### Computed elastic constant C13 and minimum optical phonon frequency of crystals of three elements

Listed are 13 crystals of three elements with their elastic constant C13 and minimum optical phonon frequency, all calculated with SevenNet-l3i5+D3(BJ) as implemented in SevenNet 0.13.0.

```
crystal          C13 (GPa)  min. optical phonon at Γ (cm⁻¹)
LaLuO3 (P3m1)         84.7                            93.35
ScAl3O6 (R3)         121.3                           246.11
LuScO3 (R-3c)         72.4                          -253.11
HfSiC2 (R3m)          90.0                            21.50
AlInO3 (R3m)         119.7                           174.96
LiTaO3 (R3c)          86.0                           134.12
TiSnO3 (P4mm)         43.3                            63.67
ScAl5N6 (R3)         118.9                           181.36
Ga4Se3S (P3m1)        13.4                            16.82
AlB5As6 (P-6m2)       -9.7                          -367.32
HfSeS (P3m1)          17.5                           114.35
ZnI2O6 (P3)           23.6                            93.25
AgBiO2 (P4mm)         35.7                            89.55
```

The minimum optical phonon frequencies span -367.32 cm⁻¹ (AlB5As6) to 246.11 cm⁻¹ (ScAl3O6). Where the minimum optical phonon frequency is higher, the elastic constant C13 is mostly higher too. Compare HfSeS with HfSiC2: the minimum optical phonon frequency is 114.35 cm⁻¹ against 21.50 cm⁻¹, while the elastic constant C13 is 17.5 GPa against 90.0 GPa, so the elastic constant C13 of HfSeS is lower despite its higher minimum optical phonon frequency. Similar minimum optical phonon frequencies (93.35 cm⁻¹ for LaLuO3, 93.25 cm⁻¹ for ZnI2O6) come here with clearly different elastic constants C13, 84.7 GPa and 23.6 GPa. Imaginary phonon frequencies appear in this table with a negative sign. A structure with such frequencies is not stable in this form.